The table below lists the distance to the site's neighbours, substitution energy and maximum gap near the Fermi level of 10 zinc-doped crystals, calculated with PBEsol in GPAW 26.7.0.

```
crystal,crystal structure,defect,mean distance to neighbours (Å),substitution energy (eV),max. gap near the Fermi level (eV)
Cu2O,Pn-3m,"Zn-doped, cell of 24 atoms",1.9606,0.11,0.3
AlGa5As6,P3m1,"Zn-doped, cell of 48 atoms",2.4243,0.68,0.4
AlGa2As3,P6_3mc,"Zn-doped, cell of 36 atoms",2.4337,0.73,0.6
Ga3AlAs4,I222,"Zn-doped, +0.5% biaxial strain in the (100) plane, cell of 32 atoms",2.4326,0.94,0.6
Al5GaSb2As4,Cm,"Zn-doped, cell of 24 atoms",2.4633,0.83,0.7
Ga2HgTe4,I-4,"Zn-doped, cell of 35 atoms",2.6164,0.54,0.8
Al2AsP,R3m,"Zn-doped, +4.5% biaxial strain in the (0001) plane, cell of 28 atoms",2.4655,1.35,1.0
Al7Te10,R32,"Zn-doped, cell of 34 atoms",2.6085,0.60,1.5
GaSe,–,"Zn-doped, sheet, cell of 36 atoms",2.4362,0.97,1.6
LiCl,R-3m,"Zn-doped, +1% biaxial strain in the (111) plane, cell of 32 atoms",2.6692,3.91,3.7
```

On the whole, the maximum gap near the Fermi level follows the distance to the site's neighbours. Where the distance to the site's neighbours is larger, the maximum gap near the Fermi level is usually larger too. Not every pair follows it, however. For Zn-doped Ga2HgTe4 the distance to the site's neighbours is 2.6164 Å and for Zn-doped GaSe it is 2.4362 Å, so Zn-doped Ga2HgTe4 has the larger distance to the site's neighbours, but its maximum gap near the Fermi level of 0.8 eV is smaller than the 1.6 eV found for Zn-doped GaSe. The distance to the site's neighbours ranges from 1.9606 Å for Zn-doped Cu2O to 2.6692 Å for Zn-doped LiCl. Defects here carry no charge, and their energies are taken relative to the pure elements with which atoms are exchanged.